# Crystals of three elements: degree of spin polarisation near the Fermi level and density

The following table gives degree of spin polarisation near the Fermi level and density for 9 crystals of three elements. The values were obtained from PBEsol calculations performed with the unnamed plane-wave code.

| crystal | degree of spin polarisation (%) | density (g/cm³) |
|---|---|---|
| AlFeO3 (R32) | 5.9 | 4.7 |
| CoNiSn2 (Pmma) | 32.7 | 8.8 |
| CoCu2Ag (P3m1) | 54.5 | 9.7 |
| Al2Ni5Pt (I4/mmm) | 34.3 | 9.7 |
| TaCrC2 (P4/mmm) | 46.9 | 10.7 |
| CoNi6Pt (P4/mmm) | 70.9 | 11.4 |
| CrWN2 (R-3m) | 32.5 | 11.8 |
| TmInAu2 (Heusler) | 82.4 | 13.8 |
| FeNiAu2 (P4/mmm) | 74.6 | 14.9 |

- The table shows a tendency for degree of spin polarisation near the Fermi level and density to increase together: where the degree of spin polarisation near the Fermi level is higher, the density is mostly higher.
- The tendency does not hold for CoCu2Ag compared with CrWN2. Although the degree of spin polarisation near the Fermi level of CoCu2Ag is higher, 54.5 % as opposed to 32.5 %, its density of 9.7 g/cm³ is lower than the 11.8 g/cm³ of CrWN2.
- The density ranges from 4.7 g/cm³ for AlFeO3 to 14.9 g/cm³ for FeNiAu2.